## Crystals that contain gallium compared by formation energy and minimum optical phonon frequency

Here you will find 13 crystals that contain gallium, each with its formation energy and minimum optical phonon frequency as calculated in VASP 6.6.1 at the PBE level.

<table>
<tr><th>crystal</th><th>formation energy (eV/atom)</th><th>min. optical phonon at Γ (cm⁻¹)</th></tr>
<tr><td>Ga3AlN4 (P-43m)</td><td>−0.692</td><td>185.9</td></tr>
<tr><td>TiGaCu6 (P4/mmm)</td><td>−0.035</td><td>112.8</td></tr>
<tr><td>AlGa2P2N (Imm2)</td><td>−0.424</td><td>90.1</td></tr>
<tr><td>AlGa2As2P (I-4m2)</td><td>−0.410</td><td>80.5</td></tr>
<tr><td>GaBSbAs (Pmm2)</td><td>0.176</td><td>69.7</td></tr>
<tr><td>Ga4As3P (R3m)</td><td>−0.358</td><td>52.0</td></tr>
<tr><td>GaIn2As3 (Imm2)</td><td>−0.266</td><td>50.5</td></tr>
<tr><td>Ga2SbAs2P (Imm2)</td><td>−0.033</td><td>42.1</td></tr>
<tr><td>GaIn2SbAs2 (I-4m2)</td><td>−0.185</td><td>40.1</td></tr>
<tr><td>Al4Ga3As7 (R3m)</td><td>−0.426</td><td>35.5</td></tr>
<tr><td>Ga2Cu (P4/mmm)</td><td>0.023</td><td>31.2</td></tr>
<tr><td>GaCuAsCl (I2_12_12_1)</td><td>−0.272</td><td>−32.5</td></tr>
<tr><td>Ga2CO (P-6m2)</td><td>−0.355</td><td>−100.8</td></tr>
</table>

The formation energy does not follow the minimum optical phonon frequency in any clear way here. The 4 crystals that contain aluminium have a mean minimum optical phonon frequency of 98.0 cm⁻¹, the others one of 29.5 cm⁻¹. A quick guide to reading the table: any frequency listed with a minus sign is really imaginary, and an imaginary frequency tells us the structure isn't stable in this form.